Young's modulus and maximum zone-centre phonon frequency without LO shift of crystals of space group P3m1

The table below lists 15 crystals of space group P3m1. For each crystal it gives the Young's modulus and maximum zone-centre phonon frequency without LO shift. All values were calculated with PBE in VASP 6.6.1.

```
crystal    Young's modulus (GPa)  max. phonon at Γ, no LO shift (cm⁻¹)
Zn3HgSe4                   56.28                                   220
MgCdTe2                    33.30                                   236
ZnHg2Te2S                  20.74                                   237
Cd3TeSeS                   38.35                                   251
Cd2HgS3                    45.64                                   276
In2SbP                     56.89                                   279
MgZn2HgS4                  60.14                                   368
Al2GaP3                   121.00                                   433
GdLuO3                     98.56                                   497
MgMnO2                     93.17                                   499
TiWN                      340.59                                   587
TaNbC                     318.79                                   630
TaSi3C4                   299.12                                   822
Si4SnC5                   356.88                                   905
SiC2                      466.86                                  1104
```

Which crystal has the highest maximum zone-centre phonon frequency without LO shift? The answer is SiC2, with 1104 cm⁻¹. The lowest maximum zone-centre phonon frequency without LO shift is found for Zn3HgSe4, with 220 cm⁻¹. A pattern appears when we sort by maximum zone-centre phonon frequency without LO shift. As the maximum zone-centre phonon frequency without LO shift becomes higher, the Young's modulus mostly becomes higher. Some crystals may break the pattern. Take ZnHg2Te2S and Zn3HgSe4 as a counterexample. Their maximum zone-centre phonon frequency without LO shift values are 237 cm⁻¹ and 220 cm⁻¹. Their Young's modulus values are 20.74 GPa and 56.28 GPa. So ZnHg2Te2S has the higher maximum zone-centre phonon frequency without LO shift, but its Young's modulus is lower. Some crystals contain silicon. There are 3 of them. On average, their maximum zone-centre phonon frequency without LO shift is 944 cm⁻¹. For the others, the average is 376 cm⁻¹.

A calculation does not prove that a crystal can be made. Some of these crystals exist only on paper.